### Results for crystals that contain gallium: density and Young's modulus

The following 9 crystals that contain gallium are shown with density and Young's modulus. The calculations used SevenNet-0+D3(BJ) and were run in SevenNet 0.13.0.

| crystal | structure | density (g/cm³) | Young's modulus (GPa) |
|---|---|---|---|
| Al2Ga3InN6 | P31m | 5.47 | 232 |
| Ga4Te2SeS | P3m1 | 5.11 | 29 |
| AlGaWO6 | P-42_1m | 6.77 | 248 |
| Al2GaInO6 | Cm | 5.08 | 160 |
| GaCuS2 | Amm2 | 4.40 | 52 |
| Ga4TeSe3 | P3m1 | 5.16 | 37 |
| Ga4GeSb2Te | Cm | 5.40 | 33 |
| GaInSe2 | R3m | 5.21 | 36 |
| LiGaO2 | Pna2_1 | 4.15 | 107 |

At 248 GPa, the Young's modulus of AlGaWO6 is the highest here. The Young's modulus of Ga4Te2SeS, 29 GPa, is the lowest. No clear link between density and Young's modulus appears in these data. Crystals that contain aluminium, 3 of them, have a mean Young's modulus of 213 GPa. The remaining ones have a mean of 49 GPa. Al2GaInO6 and Ga4TeSe3 nearly match in density, at 5.08 g/cm³ and 5.16 g/cm³. They differ clearly in Young's modulus, at 160 GPa and 37 GPa.

Such calculations leave open whether the crystals can be made. Some of them have not gone beyond paper.